For 13 crystals of space group R3m that contain phosphorus, the table gives the maximum zone-centre phonon frequency without LO shift and mean nearest-neighbour distance as calculated with PET-OMat-S. The calculations were run in UPET. The mean atomic mass in the table is not a result of the calculations. It follows directly from the chemical formula.

| crystal | max. phonon at Γ, no LO shift (cm⁻¹) | mean nearest-neighbour distance (Å) | mean atomic mass (u) |
|---|---|---|---|
| B4Sb2PN | 934.5 | 1.938 | 41.5 |
| Ga7P5N2 | 582.2 | 2.211 | 47.9 |
| AlGa4As2P3 | 408.9 | 2.404 | 54.9 |
| GaInP2 | 338.8 | 2.433 | 61.6 |
| AlSbP2 | 463.9 | 2.443 | 52.7 |
| NiAgPI | 348.8 | 2.454 | 81.1 |
| AlSbAsP | 433.7 | 2.523 | 63.7 |
| MgHgPBr | 350.7 | 2.526 | 83.9 |
| Ga3Sb2As4P | 317.4 | 2.528 | 78.3 |
| Ga5Sb3AsP | 327.1 | 2.538 | 82.0 |
| Hg2PCl | 286.5 | 2.576 | 116.9 |
| AlIn4Sb2P3 | 320.5 | 2.611 | 82.3 |
| Y2HgP2Br2 | 334.1 | 2.718 | 85.7 |

- Across most of the table, the crystals with a larger mean nearest-neighbour distance are the ones with a lower maximum zone-centre phonon frequency without LO shift.
- One exception is AlSbAsP compared with GaInP2: its mean nearest-neighbour distance is larger, 2.523 Å against 2.433 Å, but its maximum zone-centre phonon frequency without LO shift of 433.7 cm⁻¹ is higher than the 338.8 cm⁻¹ of GaInP2.
- Of the crystals in the table, B4Sb2PN has the highest maximum zone-centre phonon frequency without LO shift, at 934.5 cm⁻¹, and Hg2PCl has the lowest, at 286.5 cm⁻¹.